A table of change in volume per atom and substitution energy for point defects in crystals that contain tantalum

We calculated the change in volume per atom and substitution energy of 10 point defects in crystals that contain tantalum with r2SCAN, using the unnamed code. The table shows the results.

| crystal | crystal structure | defect | change in volume (%) | substitution energy (eV) |
|---|---|---|---|---|
| Ta2O5 | C2/c | Ce-doped, cell of 42 atoms | 2.6 | 2.2 |
| Ta5Si3 | I4/mcm | In-doped, cell of 32 atoms | 1.7 | 1.9 |
| Ta2GaC | P6_3/mmc | Sn-doped, cell of 32 atoms | 1.3 | 0.9 |
| Ta2CN | Cmc2_1 | B-doped, cell of 32 atoms | 1.2 | 3.7 |
| TaSi4C5 | P3m1 | Sb-doped, cell of 40 atoms | 0.5 | 3.3 |
| TaNb3Al12 | P2/m | Ge-doped, cell of 32 atoms | 0.0 | 0.7 |
| TaC | rock salt | Cr-doped, cell of 32 atoms | −0.8 | 1.6 |
| Ta2Nb4C3 | Cm | W-doped, cell of 27 atoms | −0.8 | 0.7 |
| TaB2 | P6/mmm | Ti-doped, cell of 24 atoms | −0.8 | −1.6 |
| Ta | bcc | Ni-doped, cell of 32 atoms | −1.2 | 0.2 |

The substitution energy and the change in volume per atom tend to rise together: a higher substitution energy usually goes with a larger change in volume per atom. Compared with Ce-doped Ta2O5, B-doped Ta2CN has a higher substitution energy (3.7 eV against 2.2 eV) but a smaller change in volume per atom (1.2 % against 2.6 %), which runs against the trend. The change in volume per atom ranges from −1.2 % for Ni-doped Ta to 2.6 % for Ce-doped Ta2O5.

All defects are neutral. Their energies refer to atoms exchanged with the pure elements.